Using the unnamed code, we computed the elastic constant C11 and density of 9 crystals that contain gallium at the PBEsol level. The results are listed in the table.

| crystal | C11 (GPa) | density (g/cm³) |
|---|---|---|
| YGaPt2 (P6_3/mmc) | 216 | 12.5 |
| GaAuPdSn (P3m1) | 114 | 10.6 |
| LuGaO3 (R3) | 310 | 8.2 |
| Ba2TaGaO6 (P4/mmm) | 331 | 7.9 |
| Nb2GaC (P6_3/mmc) | 336 | 7.8 |
| AlGaO3 (R3) | 411 | 5.0 |
| GaInAsP (R3m) | 114 | 5.0 |
| Al2GaAs2P (P3m1) | 142 | 3.8 |
| AlGa4P5 (I-4m2) | 163 | 3.8 |

Averaged over the 3 crystals that contain oxygen, the elastic constant C11 is 351 GPa, against 181 GPa for the others. The density does not follow the elastic constant C11 in any clear way across the table.